For 14 crystals that contain oxygen, the band gap and net spin moment per atom given in the table were obtained from PBE0 calculations performed with VASP. Prior to these calculations, all structures were relaxed with r2SCAN. The mean atomic mass is not a calculated result but follows directly from the chemical formula.

```
crystal,band gap (eV),mean atomic mass (u),net moment per atom (μB)
CrPO4 (Cmcm),4.4,24.5,0.500
MgVO3 (Cmcm),4.8,24.6,0.200
CaMnO2 (P4/mmm),2.8,31.8,1.250
HfTi2VO8 (Cm),3.7,37.8,0.083
Ti2TaVO8 (Cm),3.0,38.0,0.167
VCdO3 (Cmcm),3.8,42.3,0.200
ZrHf2MoO8 (P-42m),3.9,56.0,0.167
Ta2FeO6 (P4_2/mnm),3.2,57.1,0.444
Ta2NiO6 (P4_2/mnm),5.0,57.4,0.222
Ta2CoO6 (P4_2/mnm),4.7,57.4,0.333
Ba2NiWO6 (Fm-3m),5.0,61.3,0.200
ScFeAu2O4 (C2/m),2.1,69.8,0.000
LaFeBi2O6 (R3),3.9,70.9,0.500
NiWPb2O6 (Fm-3m),4.5,75.3,0.200
```

Among the crystals in the table, CaMnO2 has the largest net spin moment per atom (1.250 μB), whereas ScFeAu2O4 has the smallest (0.000 μB). Within this table, the net spin moment per atom and the band gap show no clear relation to each other.